**Point defects in crystals that contain hafnium: calculated distance to the site's neighbours, change in volume per atom and substitution energy**

Listed below are 8 point defects in crystals that contain hafnium, each with its distance to the site's neighbours, change in volume per atom and substitution energy as calculated with PBE in VASP 6.6.1.

```
crystal   crystal structure                                                                  defect  mean distance to neighbours (Å)  change in volume (%)  substitution energy (eV)
ScHf3              P6_3/mmc                                              Zr-doped, cell of 24 atoms                           3.1751                  0.03                     -0.02
HfTaV4                F-43m                                              Mo-doped, cell of 24 atoms                           3.0161                 -0.66                      0.01
Hf2Al3Cu               R-3m                                              Fe-doped, cell of 24 atoms                           2.5544                 -1.31                      0.70
HfSeS                   R3m                                               P-doped, cell of 24 atoms                           2.5945                 -1.19                      2.19
HfPtSi                 Pnma                                              In-doped, cell of 24 atoms                           2.7956                  2.72                      2.32
Hf2S                   Cmcm  Br-doped, −0.75% biaxial strain in the (11-20) plane, cell of 24 atoms                           2.7203                  0.46                      2.60
Hf2SN2             P6_3/mmc                                               C-doped, cell of 30 atoms                           2.1682                  0.59                      3.86
HfNbO4                P-4m2                                              In-doped, cell of 24 atoms                           2.2257                  1.79                      4.31
```

At the top of the range in substitution energy stands In-doped HfNbO4 with 4.31 eV, while Zr-doped ScHf3, with -0.02 eV, sits at the bottom. Crystals with a larger distance to the site's neighbours mostly have a lower substitution energy. For In-doped HfPtSi, the distance to the site's neighbours of 2.7956 Å exceeds the 2.5544 Å of Fe-doped Hf2Al3Cu, yet its substitution energy is higher, 2.32 eV against 0.70 eV, contrary to the trend. Among the 3 crystals that contain sulfur, the mean substitution energy is 2.88 eV, compared with 1.46 eV for the remaining ones. Defect energies refer to neutral defects, with atoms exchanged with the pure elements.